Calculated elastic constant C33, elastic constant C13 and shear modulus of crystals that contain manganese

Calculations with rigid-ion Morse in LAMMPS gave the elastic constant C33, elastic constant C13 and shear modulus of the 14 crystals that contain manganese in this table.

```
crystal           C33 (GPa)  C13 (GPa)  shear modulus (GPa)
Ti2MnZnO6 (R3)       239.06         72                   70
MnZnSn2O6 (R3)       201.57         75                   61
ZrTiMn2O6 (R3)       192.11         76                   66
Mn3Co2O5 (R-3m)      255.95         82                   81
Mn2NiO3 (P-3m1)      264.53         88                   86
Mg4MnO5 (R-3m)       291.35         94                   95
MnZnO2 (P3m1)        129.35         94                   27
MnSnO3 (R32)         256.26         96                   71
Mg4MnO5 (I4/mmm)     282.50         97                   95
MnZn5O6 (P3m1)       161.76        111                   34
MnSnO3 (R3c)         258.59        115                   90
ZrMn2SnO6 (R3)       262.86        124                   91
ZrMnO3 (R3c)         266.66        133                   93
ZrMn2GeO6 (R3)       291.18        136                   97
```

The highest elastic constant C33 belongs to Mg4MnO5 (R-3m), at 291.35 GPa, and the lowest elastic constant C33 to MnZnO2, at 129.35 GPa. Where the shear modulus is higher, the elastic constant C33 tends to be higher as well. ZrTiMn2O6 breaks this tendency: its shear modulus is higher than that of MnZnSn2O6 (66 GPa against 61 GPa), yet its elastic constant C33 is lower (192.11 GPa against 201.57 GPa).